### Crystals that contain aluminium and their density and volume per atom

For 14 crystals that contain aluminium, density and volume per atom were calculated with VASP at the PBE level, and the results are collected below.

| crystal | structure | density (g/cm³) | volume per atom (Å³) |
|---|---|---|---|
| ScAl3N4 | P4/mmm | 3.65 | 10.3 |
| AlNi3 | Fm-3m | 7.39 | 11.4 |
| Al4C3 | R-3m | 2.93 | 11.7 |
| AlGaOs | I4mm | 11.16 | 14.2 |
| AlO | P-3m1 | 2.40 | 14.9 |
| LuAl3N4 | P-43m | 3.94 | 16.4 |
| AlIn2B2As | Immm | 4.96 | 19.7 |
| TiAl6 | P6/mmm | 2.38 | 20.9 |
| AlAs3 | P6_3 | 4.93 | 21.2 |
| SrAl4Bi | F-43m | 4.89 | 22.9 |
| GaAlAs2 | P-4m2 | 4.33 | 23.6 |
| AlIn2As3 | Imm2 | 4.86 | 27.4 |
| AlIn3As4 | P-43m | 4.98 | 27.9 |
| RbAl2 | I4/mcm | 2.21 | 34.8 |

Among these crystals, AlGaOs has the highest density (11.16 g/cm³) and RbAl2 the lowest (2.21 g/cm³). In this table, volume per atom and density show no clear relation to each other. Throughout this report, density equals mean atomic mass over volume per atom. Taking u and Å³ as units, a factor of 1.6605 converts the quotient to g/cm³.